# Table of densities of states near the Fermi level for crystals of space group P3m1

The table lists densities of states near the Fermi level for 13 crystals of space group P3m1, calculated with PBE in CP2K 2026.2. The geometries come from an earlier PBEsol relaxation. The column of mean atomic mass needs no calculation, since the formula fixes it.

<table>
<tr><th>crystal</th><th>mean atomic mass (u)</th><th>DOS within 0.2 eV of the Fermi level (states/eV per atom)</th></tr>
<tr><td>Al3NiCu</td><td>40.64</td><td>0.20</td></tr>
<tr><td>Si2Ge2PbC</td><td>70.11</td><td>0.28</td></tr>
<tr><td>GaAuSe2</td><td>106.16</td><td>0.30</td></tr>
<tr><td>HfNbRuN3</td><td>69.08</td><td>0.34</td></tr>
<tr><td>CoPtRuSi6</td><td>58.18</td><td>0.35</td></tr>
<tr><td>ZrTiCrN3</td><td>38.85</td><td>0.38</td></tr>
<tr><td>ZrTiWN3</td><td>60.83</td><td>0.45</td></tr>
<tr><td>MnCrTeS</td><td>66.65</td><td>0.47</td></tr>
<tr><td>InNiAg</td><td>93.79</td><td>0.48</td></tr>
<tr><td>ZrTiMoN3</td><td>46.18</td><td>0.49</td></tr>
<tr><td>Al6CoRu3</td><td>52.40</td><td>0.51</td></tr>
<tr><td>CrMoN2</td><td>43.99</td><td>0.58</td></tr>
<tr><td>Cu4TeSeS2</td><td>65.61</td><td>0.70</td></tr>
</table>

The mean atomic mass and the density of states near the Fermi level show no clear relation in this table.